Computed defect formation energy and maximum shift of a host atom for boron interstitials in crystals that contain aluminium

For 8 boron interstitials in crystals that contain aluminium, the defect formation energy and maximum shift of a host atom were calculated with PET-OMAD-S, using UPET, and are collected in the table.

| crystal | crystal structure | defect | defect formation energy (eV) | max. shift of a host atom (Å) |
|---|---|---|---|---|
| Al9CuAg2 | P4/mmm | B interstitial, cell of 25 atoms | 0.78 | 0.1 |
| Al12W | Im-3 | B interstitial, cell of 27 atoms | 0.84 | 0.2 |
| Al12Mo | Im-3 | B interstitial, cell of 27 atoms | 0.80 | 0.2 |
| Hf4Al2CN | P-3m1 | B interstitial, cell of 33 atoms | 0.07 | 0.3 |
| NbAl2Ru3 | Cmmm | B interstitial, cell of 25 atoms | 1.60 | 0.4 |
| ZrAl3 | I4/mmm | B interstitial, cell of 33 atoms | 1.41 | 0.4 |
| AlRu | CsCl type | B interstitial, cell of 33 atoms | 0.90 | 0.5 |
| Al3Rh2Ru | P4/mmm | B interstitial, cell of 25 atoms | 1.89 | 0.5 |

The mean maximum shift of a host atom is 0.5 Å for the 3 crystals that contain ruthenium and 0.2 Å for all others. Where the defect formation energy is higher, the maximum shift of a host atom is usually larger too. Not all crystals follow this pattern. For the B interstitial in NbAl2Ru3, the defect formation energy is 1.60 eV and thus higher than the 0.90 eV of the B interstitial in AlRu, while the maximum shift of a host atom of the B interstitial in NbAl2Ru3 (0.4 Å) is smaller than that of the B interstitial in AlRu (0.5 Å).